## Mean nearest-neighbour distance and electron affinity of films that contain oxygen: Calculated Values

Calculated with PBE in CP2K, the mean nearest-neighbour distance and electron affinity of 10 films that contain oxygen are collected in the table below.

| crystal | crystal structure | film | mean nearest-neighbour distance (Å) | electron affinity (eV) |
|---|---|---|---|---|
| CaO(110) | rock salt | 3.4 Å | 2.17 | 1.4 |
| LaLu2AlO6(11-20) | – | 8 Å, Al at the surface | 1.96 | 3.0 |
| SiO2(001) | – | 9 Å, O at the surface | 1.60 | 3.9 |
| SiGeN2O(100) | – | 10 Å, N at the surface | 1.69 | 4.0 |
| TiSiO4(100) | Pmn2_1 | 8.5 Å | 1.74 | 4.2 |
| Rh2O3(0001) | R-3c | 7.0 Å | 2.00 | 4.6 |
| AlIn2Cu3SeO5(100) | – | 14 Å, Se at the surface | 1.96 | 4.9 |
| TiO2(010) | Pbca | 9.3 Å | 1.85 | 5.3 |
| GeSnO4(001) | P2/c | 10.1 Å | 1.90 | 6.4 |
| NbGaO4(100) | Cmmm | 9.8 Å | 1.92 | 6.8 |

No clear link between the electron affinity and the mean nearest-neighbour distance appears in these data. The largest mean nearest-neighbour distance in the table belongs to CaO(110), at 2.17 Å, and the smallest to SiO2(001), at 1.60 Å.